The table below lists the change in volume per atom and maximum gap near the Fermi level of 13 zinc-doped crystals, all calculated with PBEsol in Quantum ESPRESSO 7.5.

```
crystal	crystal structure	defect	change in volume (%)	max. gap near the Fermi level (eV)
CdS	wurtzite	Zn-doped, cell of 36 atoms	-1.4	1.08
CdPbSeS	R3m	Zn-doped, cell of 28 atoms	-1.3	0.42
CaCd2P2	P-3m1	Zn-doped, cell of 30 atoms	-1.2	0.86
AlGa2In2P5	R3m	Zn-doped, cell of 30 atoms	-0.4	0.80
NaLiNb2O6	R3	Zn-doped, cell of 40 atoms	-0.4	2.64
Ga4In2As5P	Pmm2	Zn-doped, cell of 24 atoms	-0.4	0.22
GaAlN2	Pmn2_1	Zn-doped, cell of 32 atoms	0.2	2.74
LaAlO3	Cmcm	Zn-doped, cell of 30 atoms	0.3	3.90
AlInS3	R32	Zn-doped, cell of 30 atoms	0.5	1.41
GaAl3N4	Pm	Zn-doped, cell of 32 atoms	0.8	3.14
ScAlO3	R32	Zn-doped, cell of 40 atoms	1.2	4.26
MgAlInO4	R3m	Zn-doped, cell of 28 atoms	1.3	2.25
K3Ta3B2O12	P-62m	Zn-doped, cell of 40 atoms	2.6	2.87
```

At the top end for maximum gap near the Fermi level is Zn-doped ScAlO3 with 4.26 eV. At the bottom is Zn-doped Ga4In2As5P with 0.22 eV. As a rule, a larger maximum gap near the Fermi level goes along with a larger change in volume per atom in this table, though it doesn't hold for every pair. One exception is Zn-doped CdS compared with Zn-doped Ga4In2As5P: the maximum gap near the Fermi level of Zn-doped CdS is larger (1.08 eV against 0.22 eV), but its change in volume per atom is smaller, at −1.4 % against −0.4 %. The 5 crystals that contain oxygen have a mean maximum gap near the Fermi level of 3.18 eV. The rest come to 1.33 eV.